### Formation energy, Fermi velocity and density of states near the Fermi level of crystals that contain niobium

The formation energy, Fermi velocity and density of states near the Fermi level shown here were obtained from LDA calculations in GPAW 26.7.0 for 7 crystals that contain niobium. Unlike the other columns, the mean atomic mass did not come from the calculations, since it follows from the formula alone.

<table>
<tr><th>crystal</th><th>structure</th><th>mean atomic mass (u)</th><th>formation energy (eV/atom)</th><th>mean Fermi velocity (×10⁵ m/s)</th><th>DOS within 0.2 eV of the Fermi level (states/eV per atom)</th></tr>
<tr><td>TaNbCN</td><td>R3m</td><td>75</td><td>-1.0695</td><td>7.86</td><td>0.301</td></tr>
<tr><td>NbB2</td><td>P6/mmm</td><td>38</td><td>-0.8002</td><td>8.55</td><td>0.319</td></tr>
<tr><td>NbC</td><td>rock salt</td><td>52</td><td>-0.6590</td><td>8.30</td><td>0.353</td></tr>
<tr><td>Nb2WMo</td><td>P2/m</td><td>116</td><td>-0.0781</td><td>6.83</td><td>0.576</td></tr>
<tr><td>NbAlNi2</td><td>Heusler</td><td>59</td><td>-0.4725</td><td>3.27</td><td>0.608</td></tr>
<tr><td>NbPt</td><td>Pmma</td><td>144</td><td>-0.6692</td><td>4.28</td><td>0.808</td></tr>
<tr><td>Nb2V</td><td>I4/mmm</td><td>79</td><td>0.0455</td><td>4.10</td><td>1.498</td></tr>
</table>

When the crystals were compared, those with a higher density of states near the Fermi level mostly also had a higher formation energy. NbPt and Nb2WMo went against this. With 0.808 states/eV per atom, NbPt had a higher density of states near the Fermi level than Nb2WMo, which had 0.576 states/eV per atom. Even so, the formation energy of NbPt, -0.6692 eV/atom, was lower than that of Nb2WMo, -0.0781 eV/atom. At the top end, the formation energy of Nb2V was 0.0455 eV/atom. At the bottom end was TaNbCN, with a formation energy of -1.0695 eV/atom.